## Computed density of states near the Fermi level and elastic constant C44 of elemental crystals

The table below lists 9 elemental crystals together with their density of states near the Fermi level and elastic constant C44, all of which were calculated with RPBE in SIESTA.

<table>
<tr><th>crystal</th><th>structure</th><th>DOS within 0.2 eV of the Fermi level (states/eV per atom)</th><th>C44 (GPa)</th></tr>
<tr><td>Sc</td><td>bcc</td><td>2.60</td><td>32</td></tr>
<tr><td>Cu</td><td>fcc</td><td>0.30</td><td>76</td></tr>
<tr><td>Li</td><td>bcc</td><td>0.48</td><td>12</td></tr>
<tr><td>Ca</td><td>fcc</td><td>1.19</td><td>19</td></tr>
<tr><td>Nb</td><td>bcc</td><td>1.57</td><td>17</td></tr>
<tr><td>Ta</td><td>bcc</td><td>1.36</td><td>80</td></tr>
<tr><td>Mo</td><td>bcc</td><td>0.64</td><td>103</td></tr>
<tr><td>Mg</td><td>fcc</td><td>0.47</td><td>21</td></tr>
<tr><td>In</td><td>fcc</td><td>0.50</td><td>5</td></tr>
</table>

The density of states near the Fermi level does not appear to follow the elastic constant C44 in any clear way for these crystals. Averaged over the 5 crystals that have the bcc structure, the density of states near the Fermi level comes to 1.33 states/eV per atom. The remaining crystals give a mean of 0.61 states/eV per atom.